Computed elastic constant C11 and elastic constant C12 for a set of crystals that contain indium

For 11 crystals that contain indium, the elastic constant C11 and elastic constant C12 were calculated with SevenNet-l3i5 using SevenNet 0.13.0. The results are given in the table below. The mean atomic mass was not calculated but followed directly from the formula of each crystal.

```
crystal     structure  mean atomic mass (u)  C11 (GPa)  C12 (GPa)
InCoAu2Bi        P3m1                 155.3      76.11         64
InAuSe         P4/mmm                 130.3      78.33         58
InAs        rock salt                  94.9     103.09         35
Al2InSb2As       P3m1                  81.2      75.88         36
Al2GaInSe6         R3                  71.2      93.35         59
YScIn2N4       I4/mmm                  52.4     282.09        100
Sc3InC          Pm-3m                  52.3     181.46         41
GaIn3O6           R-3                  51.0     254.45        115
AlGa3In2N6       P3m1                  45.8     269.81        102
ScInO3            R32                  41.6     268.31        141
Zn4AlInO7    P6_3/mmc                  39.6     210.70        119
```

Among these crystals, the elastic constant C11 reached its maximum of 282.09 GPa for YScIn2N4 and its minimum of 75.88 GPa for Al2InSb2As. A tendency was seen for the elastic constant C11 to be lower in crystals with a higher mean atomic mass. The trend was broken by YScIn2N4 and Zn4AlInO7: although the mean atomic mass was higher for YScIn2N4 (52.4 u) than for Zn4AlInO7 (39.6 u), the elastic constant C11 of YScIn2N4 was higher, at 282.09 GPa against 210.70 GPa. A further exception was found for InAuSe and Al2InSb2As. Although the mean atomic mass of InAuSe was higher (130.3 u vs. 81.2 u), its elastic constant C11 of 78.33 GPa was higher than the 75.88 GPa of Al2InSb2As. Grouping the crystals showed that the 3 that contain oxygen had an average elastic constant C11 of 244.49 GPa, while the remaining ones had an average of 145.01 GPa. The crystals YScIn2N4 and Sc3InC had nearly the same mean atomic mass (52.4 u and 52.3 u) but clearly different values of elastic constant C11 (282.09 GPa and 181.46 GPa).

Not all of the crystals considered here are known to be accessible in practice, since some exist only on paper, and calculations of this kind do not settle the question.